**Crystals that contain titanium: density of states near the Fermi level and maximum atomic spin moment**

Calculated values (vdW-DF-cx, SIESTA) of the density of states near the Fermi level and maximum atomic spin moment are tabulated for 8 crystals that contain titanium. Geometries: relaxed earlier with PBE. Mean atomic masses are taken from the formulas, not from the calculations.

```
crystal          mean atomic mass (u)  DOS within 0.2 eV of the Fermi level (states/eV per atom)  max. spin moment of an atom (μB)
HfTi2PbO6 (R32)                 57.74                                                       0.47                              0.62
BaHfTi2O6 (R32)                 50.75                                                       0.38                              0.70
TiCrN2 (P3m1)                   31.97                                                       0.67                              2.06
TiAlCoNi (P4mm)                 48.12                                                       0.96                              0.00
TiAlCoAg (P4mm)                 60.41                                                       0.89                              0.00
TiAlCoIr (P4mm)                 81.50                                                       0.84                              0.36
TiFe3O6 (R3)                    31.14                                                       0.61                              3.55
SrHfTi2O6 (R32)                 45.78                                                       0.40                              0.64
```

Split by whether they contain cobalt, the crystals give mean maximum atomic spin moments of 0.12 μB (3 crystals) and 1.51 μB (the rest). A higher mean atomic mass tends to go with a smaller maximum atomic spin moment, though not in every case. Against the tendency, the maximum atomic spin moment of HfTi2PbO6 is larger than that of TiAlCoNi (0.62 μB against 0.00 μB), although HfTi2PbO6 has the higher mean atomic mass (57.74 u against 48.12 u).